## Values of change in volume per atom and density of states near the Fermi level in point defects in crystals that contain oxygen

The table lists the change in volume per atom and density of states near the Fermi level of 10 point defects in crystals that contain oxygen. All values come from calculations with PBEsol in Quantum ESPRESSO.

| crystal | crystal structure | defect | change in volume (%) | DOS within 0.4 eV of the Fermi level (states/eV per atom) |
|---|---|---|---|---|
| RhIrO4 | Cmmm | Fe-doped, cell of 24 atoms | -2.002 | 0.514 |
| Zr3O | P6_322 | W-doped, cell of 24 atoms | -1.806 | 0.660 |
| Ti3NbO8 | Cmmm | 12.5% N | 0.587 | 0.000 |
| CdO | rock salt | Hg-doped, cell of 32 atoms | 0.591 | 0.211 |
| ReO3 | P6_322 | 25% Nb, +1.5% biaxial strain in the (0001) plane | 1.845 | 0.247 |
| Ti4O5 | I4/m | Cd-doped, cell of 36 atoms | 2.401 | 0.408 |
| RuO2 | P4_2/mnm | Cl-doped, cell of 24 atoms | 3.818 | 0.626 |
| IrO2 | P4_2/mnm | P-doped, cell of 24 atoms | 4.171 | 0.456 |
| TiVO4 | P-42_1m | Bi-doped, cell of 24 atoms | 7.465 | 0.301 |
| TaWO4 | Cmmm | 25% Cl | 15.150 | 0.389 |

The change in volume per atom and the density of states near the Fermi level show no clear relation in this table. Of all entries, TaWO4 with 25% Cl has the largest change in volume per atom (15.150 %) and Fe-doped RhIrO4 the smallest change in volume per atom (-2.002 %).